## Calculated volume per atom, minimum direct gap, density and formation energy of crystals that contain hafnium

We calculated the volume per atom, minimum direct gap, density and formation energy of 10 crystals that contain hafnium with LDA, using Quantum ESPRESSO 7.5. The results are collected in the table.

| crystal | structure | volume per atom (Å³) | minimum direct gap (eV) | density (g/cm³) | formation energy (eV/atom) |
|---|---|---|---|---|---|
| SrHfS3 | P3m1 | 21.91 | 1.6 | 5.49 | −1.78 |
| Li2HfMoO6 | R-3 | 10.22 | 2.5 | 6.24 | −2.84 |
| HfGe5N8 | R-3m | 10.37 | 1.1 | 7.48 | −0.49 |
| SrCaHf2O6 | Imm2 | 12.76 | 4.2 | 7.55 | −3.77 |
| HfTiO4 | Pc | 10.46 | 3.0 | 7.69 | −3.70 |
| HfSiC2 | Pm | 11.77 | 0.7 | 8.13 | −0.17 |
| BaSrHf2O6 | Fm-3m | 13.55 | 3.7 | 8.31 | −3.78 |
| HfGeO4 | Pc | 10.16 | 3.9 | 8.59 | −2.97 |
| HfO2 | CdI2 type | 13.38 | 5.0 | 8.71 | −3.70 |
| HfTiPb2O6 | P4/m | 12.58 | 2.1 | 9.73 | −2.75 |

As a rule, the minimum direct gap is smaller where the formation energy is higher, though the rule is not strict. Compare HfO2 with BaSrHf2O6. The formation energy of HfO2 is higher (−3.70 eV/atom against −3.78 eV/atom), while its minimum direct gap is larger (5.0 eV against 3.7 eV), contrary to the tendency.

These calculations say nothing about whether all of the crystals can be made, and several of them exist only on paper.